Crystals that contain titanium: maximum atomic spin moments

I ran revTPSS calculations in VASP 6.6.1 for 13 crystals that contain titanium. The table gives their maximum atomic spin moments. The geometries come from an earlier relaxation with r2SCAN. That is not the method behind the values here. The mean atomic mass was not calculated. It is read off from the formula of each crystal.

```
crystal     structure  max. spin moment of an atom (μB)  mean atomic mass (u)
TiMnO3            R-3                             4.379                  30.2
TiCo2SnO6          R3                             2.600                  38.0
TiCoO3            R-3                             2.570                  31.0
TiCoCu2Se4      I-42m                             2.213                  68.7
HfTi2MoO8        Pmmm                             1.600                  41.5
Cs2TiPCl        P-6m2                             1.316                  76.0
TiCo        CsCl type                             1.072                  53.4
Ti3VN4          Pm-3m                             1.057                  31.3
Ti3Mo           Fm-3m                             0.920                  59.9
Ti2TaCo6         C222                             0.915                  70.0
LaTiO3           P3m1                             0.864                  47.0
TiNbSiGeO8      I-4m2                             0.701                  30.8
HfTi2TaO8        Pmmm                             0.455                  48.6
```

Knowing the mean atomic mass of a crystal here tells you little about its maximum atomic spin moment. Similar mean atomic mass doesn't mean similar maximum atomic spin moment here. TiCoO3 and TiNbSiGeO8 have 31.0 u and 30.8 u for the first, and 2.570 μB and 0.701 μB for the second.